## Calculated work function and mean nearest-neighbour distance of films that contain gold

For each of 8 films that contain gold, the table gives the work function and mean nearest-neighbour distance, computed with LDA using the VASP 6.6.1 code.

<table>
<tr><th>crystal</th><th>crystal structure</th><th>film</th><th>work function (eV)</th><th>mean nearest-neighbour distance (Å)</th></tr>
<tr><td>Au3Pt2(111)</td><td>–</td><td>12 Å, Pt at the surface</td><td>6.177</td><td>2.8076</td></tr>
<tr><td>ZnAlAu4(110)</td><td>–</td><td>9 Å, Zn at the surface</td><td>5.162</td><td>2.6795</td></tr>
<tr><td>TiAu4(110)</td><td>I4/m</td><td>4.5 Å</td><td>5.095</td><td>2.6850</td></tr>
<tr><td>AlAu2(110)</td><td>–</td><td>9 Å, Al at the surface</td><td>4.997</td><td>2.7060</td></tr>
<tr><td>Al4Cu2AgAu(110)</td><td>–</td><td>8 Å, Au at the surface</td><td>4.786</td><td>2.5777</td></tr>
<tr><td>InCoCuAu(110)</td><td>F-43m</td><td>4.3 Å</td><td>4.784</td><td>2.5374</td></tr>
<tr><td>AgAuSn2(10-10)</td><td>P-3m1</td><td>11.2 Å</td><td>4.560</td><td>2.7440</td></tr>
<tr><td>AuSn2(111)</td><td>fluorite</td><td>15.3 Å</td><td>4.330</td><td>2.8441</td></tr>
</table>

There is no obvious pattern linking the work function to the mean nearest-neighbour distance in this set. For mean nearest-neighbour distance, AuSn2(111) sits at the upper end of the table with 2.8441 Å and InCoCuAu(110) at the lower end with 2.5374 Å.